Crystals of space group P2/m that contain selenium and their calculated bulk modulus and formation energy

For 10 crystals of space group P2/m that contain selenium, the bulk modulus and formation energy were calculated with rVV10 using the unnamed code, and the results are collected in the table below.

| crystal | bulk modulus (GPa) | formation energy (eV/atom) |
|---|---|---|
| TiPtSe4 | 41 | -0.6416 |
| BiSbSe2S | 39 | -0.3686 |
| GeSeS | 38 | -0.1755 |
| TiGeSe4 | 38 | -0.5579 |
| HfPtSe4 | 38 | -0.7348 |
| Hf3TaSe6S2 | 38 | -1.2227 |
| As4Te4SeS | 38 | -0.0644 |
| Sb4Te4SeS | 36 | -0.1999 |
| Bi4Te4SeS | 34 | -0.3131 |
| ZrTaSn2Se8 | 34 | -0.6338 |

The formation energy ranges from -1.2227 eV/atom for Hf3TaSe6S2 to -0.0644 eV/atom for As4Te4SeS. For the crystals considered here, the formation energy and the bulk modulus vary largely independently of each other. Replacing one element by the next member of its group, as in As4Te4SeS -0.0644 eV/atom, Sb4Te4SeS -0.1999 eV/atom, Bi4Te4SeS -0.3131 eV/atom, lowers the formation energy at each step. Averaged over the 3 crystals that contain tellurium, the formation energy is -0.1925 eV/atom. For the others, the mean is -0.6193 eV/atom.